# Films with (10-11) faces: calculated ionisation energy, band gap and electron affinity

We begin with a table of 6 films with (10-11) faces. It shows the ionisation energy, band gap and electron affinity of each crystal, calculated in VASP with PBEsol. These calculations start from crystal structures that had been relaxed with PBE.

```
crystal          crystal structure    film  ionisation energy (eV)  band gap (eV)  electron affinity (eV)
Al2O3(10-11)                  R-3c   7.9 Å                     7.4          3.556                   3.816
TiO2(10-11)                 P3_121   7.8 Å                     7.9          3.316                   4.591
Li6TeO6(10-11)                 R-3  15.0 Å                     4.9          2.675                   2.253
GeO2(10-11)                 P3_221  10.5 Å                     7.6          0.916                   6.703
Li3Bi(10-11)              P6_3/mmc  11.2 Å                     3.3          0.583                   2.697
BaCd2As2(10-11)              P-3m1  10.6 Å                     3.8          0.531                   3.252
```

Broadly speaking, the ionisation energy increases with the electron affinity in this set, so that a larger electron affinity generally means a higher ionisation energy. Not every crystal fits this picture. For GeO2(10-11) the electron affinity is 6.703 eV, which is larger than the 4.591 eV of TiO2(10-11), but for TiO2(10-11) the ionisation energy is 7.9 eV, and that of GeO2(10-11), 7.6 eV, is lower. Of the crystals in the table, TiO2(10-11) has the highest ionisation energy, 7.9 eV, and Li3Bi(10-11) has the lowest, 3.3 eV.